**Calculated work function, density of states near the Fermi level and surface energy of films with (10-11) faces**

The table lists the work function, density of states near the Fermi level and surface energy of 10 films with (10-11) faces, all calculated with PBE in Quantum ESPRESSO 7.5.

| crystal | crystal structure | film | work function (eV) | DOS within 0.2 eV of the Fermi level (states/eV per atom) | surface energy (J/m²) |
|---|---|---|---|---|---|
| Rh(10-11) | hcp | 8.3 Å | 5.101 | 1.84 | 2.14 |
| IrRu(10-11) | R-3m | 4.7 Å | 5.150 | 1.60 | 2.68 |
| PdIr(10-11) | R-3m | 4.8 Å | 5.191 | 1.46 | 1.96 |
| Zr(10-11) | hcp | 19.7 Å | 3.826 | 1.25 | 1.57 |
| LaAl2Pb2(10-11) | P-3m1 | 3.6 Å | 3.793 | 0.91 | 0.57 |
| Ni3S2(10-11) | R32 | 4.1 Å | 4.661 | 0.74 | 0.72 |
| Pt3Te4(10-11) | R-3m | 10.3 Å | 4.836 | 0.53 | 0.70 |
| Al4Ni(10-11) | R-3m | 9.8 Å | 4.037 | 0.46 | 1.06 |
| Ag2Au(10-11) | CdI2 type | 9.6 Å | 4.637 | 0.30 | 0.75 |
| Sb(10-11) | R-3m | 14.4 Å | 4.474 | 0.17 | 0.31 |

- The density of states near the Fermi level ranged from 0.17 states/eV per atom for Sb(10-11) to 1.84 states/eV per atom for Rh(10-11).
- Crystals with a higher surface energy mostly had a higher density of states near the Fermi level as well.
- Al4Ni(10-11) and LaAl2Pb2(10-11) went against this. With a surface energy of 1.06 J/m², Al4Ni(10-11) exceeded LaAl2Pb2(10-11), at 0.57 J/m², yet the density of states near the Fermi level of Al4Ni(10-11) was 0.46 states/eV per atom and thus lower than the 0.91 states/eV per atom of LaAl2Pb2(10-11).